# Computed gap between filled and empty levels and maximum atomic spin moment for a set of point defects in crystals that contain hafnium

Listed in the table are the gap between filled and empty levels and maximum atomic spin moment of 10 point defects in crystals that contain hafnium, computed with PBEsol using the Quantum ESPRESSO code.

```
crystal,crystal structure,defect,gap between filled and empty levels (eV),max. spin moment of an atom (μB)
Sr2HfTiO6,I4/m,8.33% N,0.000,0.5
ZrHfGe2O8,I-4,"Sb-doped, cell of 24 atoms",0.000,0.1
ZrHfO4,I4_1/a,6.25% N,1.033,0.6
MgHfTiO5,C2/m,"La-doped, cell of 48 atoms",0.554,0.4
ZrHf2TiO8,Pm,6.25% N,0.117,0.4
HfGe3O8,Cmmm,6.25% N,1.063,0.7
Hf3TiO8,I-42m,"La-doped, cell of 24 atoms",0.000,0.1
ZrHf3O8,Amm2,"N-doped, cell of 24 atoms",0.149,0.5
Zr3HfO8,P-4m2,"Zr vacancy (site 1 of 2), cell of 47 atoms",0.152,0.6
HfTi3O8,P2,12.5% F,0.000,0.3
```

The gap between filled and empty levels follows the maximum atomic spin moment fairly well here. In most pairs of crystals, the one with the larger maximum atomic spin moment also has the larger gap between filled and empty levels. One exception is worth pointing out: Sr2HfTiO6 with 8.33% N has a larger maximum atomic spin moment than La-doped MgHfTiO5 (0.5 μB against 0.4 μB), but its gap between filled and empty levels is smaller, 0.000 eV compared with 0.554 eV.